This table contains 6 point defects in crystals that contain germanium together with their maximum shift of a host atom, outward shift of the neighbours and defect formation energy, each calculated with PBEsol as implemented in GPAW 26.7.0.

```
crystal     crystal structure                                                defect  max. shift of a host atom (Å)  mean outward shift of neighbours (Å)  defect formation energy (eV)
Si13Ge3                    Cm  Ge vacancy (next to 3 Ge and 1 Si), cell of 31 atoms                           0.43                                  -0.2                          2.48
Si2Ge5Sn                 P3m1    Sn-on-Ge antisite (next to 4 Si), cell of 32 atoms                           0.13                                   0.1                          0.28
Si2Ge3SnN8                 C2                   Ge-on-Si antisite, cell of 28 atoms                           0.11                                   0.1                          2.42
Si4Ge3C                   R3m            Si vacancy (site 2 of 4), cell of 31 atoms                           0.57                                   0.2                          1.27
Si9Ge                     R3m            Si vacancy (site 6 of 9), cell of 39 atoms                           0.74                                  -0.3                          3.14
Si5Ge2                     Cm           Si vacancy (site 1 of 10), cell of 27 atoms                           1.94                                  -0.6                          2.96
```

The maximum shift of a host atom ranges from 0.11 Å for the Ge-on-Si antisite in Si2Ge3SnN8 to 1.94 Å for the Si vacancy in Si5Ge2. Crystals with a higher defect formation energy tend to have a larger maximum shift of a host atom, although not without exception. Compared with the Si vacancy in Si4Ge3C, the Ge vacancy in Si13Ge3 has a higher defect formation energy (2.48 eV against 1.27 eV) and nevertheless a smaller maximum shift of a host atom (0.43 Å against 0.57 Å). The pure elements serve as the reference for exchanged atoms, and all defects are neutral.